We calculated the shear modulus, elastic constant C44 and maximum zone-centre phonon frequency without LO shift of 10 crystals that contain gallium with PBEsol, using Quantum ESPRESSO. The results are given in the table.

```
crystal       structure  shear modulus (GPa)  C44 (GPa)  max. phonon at Γ, no LO shift (cm⁻¹)
Ga2Pt      antifluorite                   23         29                                 170.8
Ca3Ga             Fm-3m                   13         21                                 191.2
GaHgSbTe            R3m                   21         19                                 206.3
AlGaCo2         Heusler                   98        143                                 344.0
GaInN2            P-4m2                   73        104                                 613.7
GaIn2N3          I4/mmm                  110        135                                 624.9
AlGaIn2O6           R-3                   87         74                                 673.0
ScGa2InO6          P3m1                   57         76                                 702.7
Al5GaN6              R3                  117        106                                 718.2
AlGaB2N4            R3m                  138        116                                1170.7
```

At 1170.7 cm⁻¹, the maximum zone-centre phonon frequency without LO shift of AlGaB2N4 is the highest in the set. The maximum zone-centre phonon frequency without LO shift of Ga2Pt is the lowest, at 170.8 cm⁻¹. There is a tendency for the shear modulus to increase with the maximum zone-centre phonon frequency without LO shift. ScGa2InO6 and AlGaCo2 go against this tendency. The maximum zone-centre phonon frequency without LO shift of ScGa2InO6 is higher (702.7 cm⁻¹ against 344.0 cm⁻¹), yet its shear modulus is lower (57 GPa against 98 GPa). Averaged over the 4 crystals that contain nitrogen, the maximum zone-centre phonon frequency without LO shift is 781.9 cm⁻¹. The other crystals average 381.3 cm⁻¹.